Calculations with PBE in GPAW give the formation energy and density of states near the Fermi level of 13 crystals that contain platinum, collected in the table below. Mean atomic mass comes straight from the formula rather than from the calculations.

<table>
<tr><th>crystal</th><th>structure</th><th>mean atomic mass (u)</th><th>formation energy (eV/atom)</th><th>DOS within 0.2 eV of the Fermi level (states/eV per atom)</th></tr>
<tr><td>Fe6NiPt</td><td>P4/mmm</td><td>74</td><td>-0.0197</td><td>0.90</td></tr>
<tr><td>AlPtW6</td><td>Pm-3</td><td>166</td><td>-0.0498</td><td>0.43</td></tr>
<tr><td>Cu3Pt7</td><td>C2</td><td>156</td><td>-0.0542</td><td>1.20</td></tr>
<tr><td>Fe3Ni2Pt</td><td>P4/mmm</td><td>80</td><td>-0.0902</td><td>0.69</td></tr>
<tr><td>PtPb</td><td>NiAs type</td><td>201</td><td>-0.2381</td><td>0.52</td></tr>
<tr><td>AlNiAgPt</td><td>P4mm</td><td>97</td><td>-0.2425</td><td>0.46</td></tr>
<tr><td>Mg2Hg3Pt3</td><td>Pm</td><td>154</td><td>-0.2994</td><td>0.42</td></tr>
<tr><td>Pt3Te2Se4</td><td>C2/m</td><td>128</td><td>-0.3710</td><td>0.29</td></tr>
<tr><td>CoPtRuSi6</td><td>I4mm</td><td>58</td><td>-0.3806</td><td>0.40</td></tr>
<tr><td>Pt3RuSi3Ge</td><td>Pm</td><td>105</td><td>-0.6060</td><td>0.22</td></tr>
<tr><td>CoPt3Si4</td><td>Pm</td><td>95</td><td>-0.6327</td><td>0.28</td></tr>
<tr><td>Al4Ni3Pt</td><td>Pm</td><td>60</td><td>-0.6630</td><td>0.35</td></tr>
<tr><td>Li2PtSb</td><td>F-43m</td><td>83</td><td>-0.6670</td><td>0.31</td></tr>
</table>

- Fe6NiPt tops the list for formation energy with -0.0197 eV/atom, while Li2PtSb comes last with -0.6670 eV/atom.
- By and large, the higher the density of states near the Fermi level, the higher the formation energy.
- Li2PtSb and Pt3RuSi3Ge go against this tendency. Li2PtSb has the higher density of states near the Fermi level (0.31 states/eV per atom against 0.22 states/eV per atom), yet its formation energy is lower than that of Pt3RuSi3Ge: -0.6670 eV/atom compared with -0.6060 eV/atom.
- For formation energy, the 3 crystals that contain silicon average -0.5398 eV/atom, against -0.2695 eV/atom for the others.